# Calculated maximum gap near the Fermi level, outward shift of the neighbours, maximum shift of a host atom and defect formation energy of point defects in crystals that contain indium

The entries in the table are the maximum gap near the Fermi level, outward shift of the neighbours, maximum shift of a host atom and defect formation energy of 6 point defects in crystals that contain indium, computed with r2SCAN+D3(BJ) in VASP.

| crystal | crystal structure | defect | max. gap near the Fermi level (eV) | mean outward shift of neighbours (Å) | max. shift of a host atom (Å) | defect formation energy (eV) |
|---|---|---|---|---|---|---|
| In2TeSe | P3m1 | Se vacancy (site 1 of 2), cell of 31 atoms | 0.4 | −0.2 | 0.2 | 3.0 |
| ZnIn2S4 | R3m | Zn-on-In antisite (4-fold site), cell of 28 atoms | 1.5 | −0.1 | 0.2 | 0.1 |
| InSe | R3m | Se vacancy (site 1 of 2), cell of 27 atoms | 0.9 | −0.3 | 0.4 | 2.6 |
| GaInS2 | P6_3mc | Ga-on-In antisite, cell of 32 atoms | 1.5 | −0.1 | 0.2 | −0.3 |
| GaInSe2 | P3m1 | Ga-on-In antisite (site 3 of 3), cell of 36 atoms | 1.0 | −0.2 | 0.2 | −0.1 |
| In4Se3S | P3m1 | Se vacancy (site 1 of 3), cell of 31 atoms | 0.6 | −0.3 | 0.3 | 2.7 |

The mean maximum gap near the Fermi level is 1.2 eV for the 3 crystals that contain sulfur and 0.8 eV for all other crystals in the table. Crystals with a larger maximum gap near the Fermi level tend to have a lower defect formation energy, although the trend is not without exceptions. The trend does not hold for the Zn-on-In antisite in ZnIn2S4 and the Ga-on-In antisite in GaInSe2. With 1.5 eV, the Zn-on-In antisite in ZnIn2S4 has the larger maximum gap near the Fermi level (against 1.0 eV for the Ga-on-In antisite in GaInSe2), but its defect formation energy is higher: 0.1 eV against −0.1 eV. Each defect is neutral, and its energy is given for atoms exchanged with the pure elements.